Calculations with PBE in the unnamed code gave the Poisson's ratio and estimated Vickers hardness of 20 crystals that contain gallium, which are collected in this table. The mean atomic mass was taken from the formula and was not calculated.

| crystal | Poisson's ratio | estimated Vickers hardness (GPa) | mean atomic mass (u) |
|---|---|---|---|
| GaP (zinc blende) | 0.2269 | 8 | 50.3 |
| Ga7Sb3P4 (R3) | 0.2292 | 6 | 69.8 |
| Ga7Sb3As3P (P1) | 0.2309 | 5 | 79.2 |
| AlGa4As5 (I-4m2) | 0.2317 | 6 | 68.0 |
| Ga4SbAsP2 (Amm2) | 0.2340 | 6 | 67.2 |
| AlGa3P4 (P-4m2) | 0.2365 | 8 | 45.0 |
| AlGaAsP (I2_12_12_1) | 0.2431 | 7 | 50.7 |
| Ga3InP4 (P3m1) | 0.2446 | 7 | 56.0 |
| GaAlP2 (Pmn2_1) | 0.2454 | 7 | 39.7 |
| GaAlP2 (R3m) | 0.2454 | 7 | 39.7 |
| GaAlN2 (Pmn2_1) | 0.2465 | 17 | 31.2 |
| GaInP2 (Cm) | 0.2543 | 6 | 61.6 |
| Al5GaSb6 (P31m) | 0.2548 | 4 | 77.9 |
| GaInAs2 (Amm2) | 0.2577 | 5 | 83.6 |
| Al5GaAs3P3 (P31m) | 0.2577 | 6 | 43.5 |
| Al3GaIn2Sb6 (P3m1) | 0.2646 | 4 | 92.6 |
| GaIn2N3 (Cm) | 0.2912 | 10 | 56.9 |
| GaInAsN (I2_12_12_1) | 0.2919 | 6 | 68.4 |
| AlGaAsN (P222_1) | 0.2923 | 7 | 46.4 |
| Ga2InAs2N (P3m1) | 0.3879 | 2 | 69.7 |

Within this table, no clear connection was found between the Poisson's ratio of a crystal and its estimated Vickers hardness. The 5 crystals that contain nitrogen had a mean Poisson's ratio of 0.3020, the others one of 0.2438.